Comparison of band gap and mean nearest-neighbour distance across crystals of space group I-4

The table lists the band gap and mean nearest-neighbour distance of 10 crystals of space group I-4, calculated with optB88-vdW in SIESTA 5.4.2.

```
crystal    band gap (eV)  mean nearest-neighbour distance (Å)
Mg2SiGeN4            3.3                                 1.88
Mg2GeSe4             1.3                                 2.50
Hg2GeSe4             0.3                                 2.54
AlAg2BS4             2.1                                 2.16
Sr2SiGeN4            3.3                                 2.01
Zn2GaPN4             2.5                                 1.81
MgHgGeSe4            0.7                                 2.52
ZrHfTi2O8            3.1                                 1.91
Cd2SnPbP4            0.0                                 2.60
Ba2SiGeN4            2.4                                 2.06
```

A larger band gap generally goes with a smaller mean nearest-neighbour distance. The trend does not hold for Sr2SiGeN4 against Zn2GaPN4. Although Sr2SiGeN4 has a larger band gap, 3.3 eV compared with 2.5 eV, its mean nearest-neighbour distance of 2.01 Å is larger than the 1.81 Å of Zn2GaPN4.